The table lists the density and volume per atom of 21 crystals of four elements, calculated with MACE-MPA-0 in MACE. The mean atomic mass column derives from the formula of each crystal, not from the calculations.

```
crystal       structure  density (g/cm³)  volume per atom (Å³)  mean atomic mass (u)
Si2GeSnO8          Pmmm            5.423                  9.58                  31.3
LaYB4C4            P4/m            4.891                 10.83                  31.9
YTi2AgO6         Pmn2_1            5.552                 11.62                  38.9
TaAlN2O            C2/m            6.958                 12.02                  50.4
Mn2Fe3Ni4Pt        P4mm            9.493                 12.37                  70.7
CoNiSiGe         Pmc2_1            7.178                 12.63                  54.6
BaSr2Ru3O9         Cmmm            6.534                 12.87                  50.7
ScMnAu2O4         P-3m1            8.386                 13.81                  69.7
LuScTa2O8         I-4m2            7.068                 13.90                  59.2
Ba2CaNb3O9         Cmmm            5.874                 13.90                  49.2
CaHfPd4P4          C2/m            7.844                 16.26                  76.8
Ba2YCu5S6          C2/m            4.999                 20.73                  62.4
Zr2InTlO6          Amm2            4.711                 21.06                  59.8
ZrNbGe2S8          Immm            3.844                 21.09                  48.8
Al3In3AsP5         P3m1            3.784                 23.96                  54.6
LuY3Zr4Hf8        P-6m2            9.453                 24.53                 139.7
Mg2HgSeS2          P3m1            4.215                 25.76                  65.4
Al2Ga3Sb2As3        R3m            4.677                 25.97                  73.1
CaCu2PbSe4          I-4            5.196                 27.58                  86.3
Cs2MnAuCl6        P-3m1            3.959                 30.64                  73.0
ScGeSbTe4          Cmme            5.805                 30.64                 107.1
```

The table shows a tendency for the mean atomic mass to increase along with the volume per atom. ZrNbGe2S8 departs from this tendency: its volume per atom is larger than that of Mn2Fe3Ni4Pt (21.09 Å³ against 12.37 Å³), yet its mean atomic mass is lower (48.8 u against 70.7 u). Another exception involves Al3In3AsP5 and ScMnAu2O4. The volume per atom of Al3In3AsP5 is larger than that of ScMnAu2O4, at 23.96 Å³ versus 13.81 Å³, but its mean atomic mass of 54.6 u is lower than the 69.7 u of ScMnAu2O4. Averaged over the 8 crystals that contain oxygen, the volume per atom is 13.59 Å³, compared with 21.77 Å³ for the rest.